Computed effective electron mass and formation energy for crystals that contain copper

Here we summarize PBEsol calculations in GPAW of the effective electron mass and formation energy for 12 crystals that contain copper. Only the mean atomic mass is not a calculated result. It is obtained from the chemical formula.

| crystal | electron mass (mₑ) | formation energy (eV/atom) | mean atomic mass (u) |
|---|---|---|---|
| K2ScCuI6 (Fm-3m) | 0.5 | -1.2231 | 94.8 |
| AlGaCu2Se4 (I-4) | 0.1 | -0.5306 | 67.5 |
| In2CuAgCl8 (P-4) | 0.5 | -0.8861 | 57.1 |
| RbCuS2 (Cmcm) | 0.7 | -0.5677 | 53.3 |
| Y2CuAgCl8 (P-4) | 1.3 | -1.6613 | 52.7 |
| Rb2CuAsCl6 (P-3m1) | 0.6 | -1.2071 | 52.2 |
| GaCuS2 (I-42d) | 0.1 | -0.6162 | 49.3 |
| Cu2O (Pn-3m) | 0.9 | -0.3479 | 47.7 |
| LiCuBrCl (P3m1) | 0.3 | -1.0337 | 46.5 |
| Al2CuAgCl8 (P-4) | 0.4 | -1.2084 | 42.4 |
| Na2CuP (Cmcm) | 0.2 | -0.3541 | 35.1 |
| CuBS2 (I-42d) | 0.5 | -0.4261 | 34.6 |

The formation energy of Cu2O (-0.3479 eV/atom) is close to that of Na2CuP (-0.3541 eV/atom), yet their effective electron mass differs clearly, at 0.9 mₑ and 0.2 mₑ. Sorting the crystals by formation energy does not put them in any recognizable order of effective electron mass.